# Crystals of space group F-43m: calculated formation energy, mean nearest-neighbour distance and Young's modulus

For 10 crystals of space group F-43m, we calculated the formation energy, mean nearest-neighbour distance and Young's modulus with PET-OMat-S, using UPET, and the results are collected in the table below.

```
crystal    formation energy (eV/atom)  mean nearest-neighbour distance (Å)  Young's modulus (GPa)
LuInCuAu                      -0.4815                               2.9176                   70.8
ScHfGaAu                      -0.5044                               2.9312                   58.0
AlW4S8                        -0.7379                               2.3340                  106.4
CoW2Si                         0.1200                               2.6273                  155.1
LiTi4CuS8                     -1.2639                               2.3355                   76.6
AlCoNiRu                      -0.1733                               2.5210                  174.2
AlCu2Ag                       -0.0627                               2.6292                   69.7
CsKNaAlH6                     -0.2503                               2.0966                   41.6
Li2CuSn                       -0.3416                               2.7253                   81.0
MnAlCoSi                      -0.4520                               2.4394                  248.7
```

Across these crystals, knowing the mean nearest-neighbour distance says little about the Young's modulus. Among these crystals, MnAlCoSi has the highest Young's modulus at 248.7 GPa, while CsKNaAlH6 has the lowest at 41.6 GPa. For the 3 crystals that contain cobalt, the mean Young's modulus comes to 192.7 GPa, against 72.0 GPa for all others.